For 7 crystals that contain tantalum, formation energy, longitudinal speed of sound and c-axis phonon-limited resistivity at 300 K were computed at the PBEsol level using the unnamed code and are summarized in the table. Mean atomic masses are derived from the formulae and do not result from the calculations.

```
crystal    structure  formation energy (eV/atom)  longitudinal speed of sound (km/s)  c-axis phonon-limited resistivity at 300 K (μΩ cm)  mean atomic mass (u)
TaMo2SiC4       P3m1                      0.2302                                 6.3                                               177.9                 56.12
TiTaN2         P-3m1                     -1.3745                                 7.6                                                40.9                 64.21
TaNb3N4        P-6m2                     -1.3031                                 7.9                                                14.8                 64.46
TaAl3Ru2        P4mm                     -0.5352                                 6.1                                                93.5                 77.34
TiTa2Si2      P4/mbm                     -0.7422                                 6.2                                                21.2                 93.19
HfTa2C3        P-3m1                     -0.8217                                 6.6                                                16.7                 96.07
TaAs2         I4/mmm                     -0.3249                                 5.0                                                13.7                110.26
```

The highest c-axis phonon-limited resistivity at 300 K is found for TaMo2SiC4, the lowest c-axis phonon-limited resistivity at 300 K for TaAs2. The data show a general trend of c-axis phonon-limited resistivity at 300 K falling with increasing mean atomic mass. For TiTa2Si2 and TaNb3N4 the trend does not hold: TiTa2Si2 has the higher mean atomic mass (93.19 u, 64.46 u for TaNb3N4), and its c-axis phonon-limited resistivity at 300 K of 21.2 μΩ cm is higher than the 14.8 μΩ cm of TaNb3N4.